For 9 crystals that contain copper, the table gives the longitudinal speed of sound and elastic constant C12. These are calculated values, obtained with PET-OMat-S in UPET 0.3.1.

| crystal | structure | longitudinal speed of sound (km/s) | C12 (GPa) |
|---|---|---|---|
| InCo2Cu | P3m1 | 4.272 | 101.4 |
| InCd2CuS4 | I-42m | 4.326 | 49.0 |
| NiCuSbAs | P3m1 | 4.215 | 82.5 |
| CoNi2Cu | P-6m2 | 5.659 | 142.2 |
| CoCu8 | I4/mmm | 4.927 | 76.2 |
| Mn2Cu2AsP | P4mm | 4.564 | 53.7 |
| GaCuS2 | P4/mmm | 5.237 | 58.5 |
| Al10CuMo | R-3 | 6.153 | 78.8 |
| Al4CuRh | P4/mmm | 6.085 | 34.5 |

In this table, Al10CuMo has the highest longitudinal speed of sound, at 6.153 km/s, and NiCuSbAs the lowest, at 4.215 km/s. The elastic constant C12 and the longitudinal speed of sound do not show any clear connection across these crystals.